## Crystals that contain oxygen: calculated Debye temperature, longitudinal speed of sound, density and elastic constant C44

Using MACE, I obtained the Debye temperature, longitudinal speed of sound, density and elastic constant C44 of 11 crystals that contain oxygen at the MACE-MPA-0+D3(BJ) level. These calculated values are listed in the table. I note that such calculations cannot tell whether each of these crystals can actually be made, and some exist only as hypothetical structures.

| crystal | structure | elastic Debye temperature (K) | longitudinal speed of sound (km/s) | density (g/cm³) | C44 (GPa) |
|---|---|---|---|---|---|
| Ba2ZrSnO6 | P4/mmm | 489.94 | 6.30 | 6.52 | 80.0 |
| Li2HfTeO6 | R3 | 560.66 | 6.23 | 6.42 | 111.2 |
| Ba2TiSiO6 | Fm-3m | 643.44 | 7.58 | 6.27 | 169.4 |
| LuAl3O6 | R3 | 647.11 | 7.44 | 6.12 | 104.0 |
| Zn4SiSnO8 | F-43m | 429.18 | 6.29 | 5.82 | 65.5 |
| MgZn4Cd3O8 | P3m1 | 304.28 | 5.08 | 5.71 | 21.5 |
| ScInO3 | R3c | 522.06 | 6.93 | 5.57 | 74.1 |
| Ca2TiSnO6 | Fm-3m | 522.96 | 7.44 | 4.61 | 37.0 |
| MgScGaO4 | R3m | 579.32 | 7.64 | 4.23 | 69.4 |
| KScTi2O6 | P4/mmm | 617.39 | 8.34 | 4.03 | 35.2 |
| ZnTeO4 | F-43m | 170.86 | 4.88 | 2.56 | 8.1 |

In this set, the density is highest for Ba2ZrSnO6 and lowest for ZnTeO4, at 6.52 g/cm³ and 2.56 g/cm³ respectively. Crystals with a higher elastic constant C44 tend to have a higher density as well, although the trend is not strict. The trend breaks down for MgScGaO4 relative to MgZn4Cd3O8. Its elastic constant C44 is higher, at 69.4 GPa against 21.5 GPa, but its density is lower, at 4.23 g/cm³ against 5.71 g/cm³.